### Crystals that contain chromium: bulk modulus, shear modulus and volume per atom

The table lists bulk modulus, shear modulus and volume per atom for 13 crystals that contain chromium, calculated with PET-OMat-S in UPET.

| crystal | structure | bulk modulus (GPa) | shear modulus (GPa) | volume per atom (Å³) |
|---|---|---|---|---|
| Cr3PO7 | R3m | 143.45 | 34 | 12.0 |
| Cr3Si | Fm-3m | 159.09 | 90 | 11.8 |
| CrFeC2 | P-6m2 | 247.45 | 89 | 9.5 |
| CrFePt2 | Pmmm | 168.47 | 124 | 13.4 |
| CrWMo2O12 | P1 | 65.43 | 37 | 13.7 |
| ZrCr2MoN4 | P3m1 | 231.22 | 152 | 10.0 |
| Cr5Co | Cmmm | 193.62 | 100 | 11.5 |
| Cr4AlS8 | F-43m | 75.71 | 52 | 16.2 |
| Ta2CrCN2 | P-6m2 | 277.22 | 168 | 10.3 |
| Cr3FeC4 | Pmmm | 282.68 | 168 | 8.4 |
| NbCrN2 | P-6m2 | 263.58 | 165 | 9.7 |
| MnCrNi2As2 | Pm | 110.60 | 25 | 13.4 |
| Cr2WMoN4 | P3m1 | 286.55 | 188 | 9.3 |

Cr4AlS8 has the largest volume per atom in the table (16.2 Å³), Cr3FeC4 the smallest (8.4 Å³). In most cases, the larger the volume per atom, the lower the bulk modulus. One exception: Ta2CrCN2, with volume per atom 10.3 Å³, has a bulk modulus of 277.22 GPa, while CrFeC2, with volume per atom 9.5 Å³, has 247.45 GPa. So Ta2CrCN2 has the larger volume per atom but its bulk modulus is higher. Crystals that contain carbon (3 of them) average 9.4 Å³ in volume per atom. The remaining crystals average 12.1 Å³.

Not all of these crystals are known to be makeable. Calculations of this kind cannot show this, and some exist only on paper.